For 7 crystals that contain tellurium, the table gives the effective hole mass and band gap, all calculated in VASP at the LAK level. For the structures, we relied on a prior relaxation with r2SCAN+rVV10.

\begin{tabular}{lrrr}
\hline
crystal & structure & hole mass (mₑ) & band gap (eV) \\
\hline
WMo3Te5Se3 & Pm & 1.409 & 1.01 \\
WMo3Te4Se3S & Pm & 1.301 & 1.00 \\
WMo3TeSe3S4 & Pm & 0.937 & 0.99 \\
PbBi2Te4 & R-3m & 0.183 & 0.97 \\
WMoTe4 & P-6m2 & 0.523 & 0.94 \\
Sn3Bi6Te11Se & Cm & 0.192 & 0.83 \\
Te2C & rutile & 0.469 & 0.72 \\
\hline
\end{tabular}

At 1.409 mₑ, the effective hole mass of WMo3Te5Se3 is the largest effective hole mass here. The smallest effective hole mass is that of PbBi2Te4, at 0.183 mₑ. On the whole, a larger effective hole mass goes along with a larger band gap in this table.

Compare Te2C with PbBi2Te4. Although the effective hole mass of Te2C is larger (0.469 mₑ against 0.183 mₑ), its band gap is smaller, at 0.72 eV against 0.97 eV. The 4 crystals that contain molybdenum have a mean effective hole mass of 1.042 mₑ, the others one of 0.281 mₑ.